**Results for crystals of space group P3m1: basal-plane lattice thermal conductivity at 300 K, elastic constant C12 and shear modulus**

The following table holds basal-plane lattice thermal conductivity at 300 K, elastic constant C12 and shear modulus of 6 crystals of space group P3m1, as computed with PET-MAD-S 1.6 in UPET.

| crystal | basal-plane lattice thermal conductivity at 300 K (W/(m K)) | C12 (GPa) | shear modulus (GPa) |
|---|---|---|---|
| ScGaN2 | 53 | 112 | 61 |
| ScIn5N6 | 65 | 110 | 53 |
| Al2BAs3 | 49 | 44 | 52 |
| AlIn5As2P4 | 16 | 41 | 29 |
| Ga3SbAsP | 23 | 35 | 38 |
| GaIn5Sb6 | 10 | 32 | 21 |

We see a general tendency for a higher elastic constant C12 to go with a higher shear modulus. Not every pair follows the pattern. For AlIn5As2P4 and Ga3SbAsP, the elastic constants C12 are 41 GPa and 35 GPa, so AlIn5As2P4 has the higher elastic constant C12, yet the shear moduli are 29 GPa and 38 GPa, and the shear modulus of AlIn5As2P4 is the lower one. The 3 crystals that contain arsenic have a mean elastic constant C12 of 40 GPa. The others average 85 GPa.